**The surface energy and mean nearest-neighbour distance of films that contain arsenic, calculated**

Calculated values of surface energy and mean nearest-neighbour distance follow for 15 films that contain arsenic. Method: PET-OMat-S. Program: UPET 0.3.1.

```
crystal            crystal structure    film  surface energy (J/m²)  mean nearest-neighbour distance (Å)
BaNi2As2(100)                 I4/mmm  12.2 Å                  0.572                                2.532
B5SbAs4(11-20)                   R3m   5.2 Å                  1.306                                2.063
Al6As5P(010)                      Cm  12.1 Å                  0.712                                2.426
Nb2AsP(010)                     Imm2   6.8 Å                  2.307                                2.520
SrAgAs(11-20)               P6_3/mmc   6.7 Å                  0.774                                2.782
BaHfAs2(11-20)                  R-3m   6.0 Å                  0.752                                2.799
LaFe2AsN(100)                   Cmcm   5.8 Å                  1.470                                2.058
Ga3AsP2(010)                    Imm2  17.8 Å                  0.725                                2.390
AlIn4As3P2(11-20)                R3m   4.2 Å                  0.403                                2.507
Li3As(110)                     Fm-3m  10.8 Å                  0.673                                2.558
B3BiSbAs(11-20)                 P3m1   3.7 Å                  0.738                                2.110
BaRu2As2(101)                 I4/mmm   7.9 Å                  1.107                                2.615
SrLaPd4As4(010)                 C2/m   6.5 Å                  0.762                                2.634
NiAs2(001)                      Pa-3   5.8 Å                  0.667                                2.290
Ga5As3P2(11-20)                  R3m   6.0 Å                  0.641                                2.410
```

The lowest surface energy is that of AlIn4As3P2(11-20), 0.403 J/m². The highest is that of Nb2AsP(010), 2.307 J/m². There is no clear relation between the mean nearest-neighbour distance and the surface energy in this table. BaNi2As2(100) (2.532 Å) and Nb2AsP(010) (2.520 Å) are close in mean nearest-neighbour distance, yet their surface energy values, 0.572 J/m² and 2.307 J/m², differ clearly.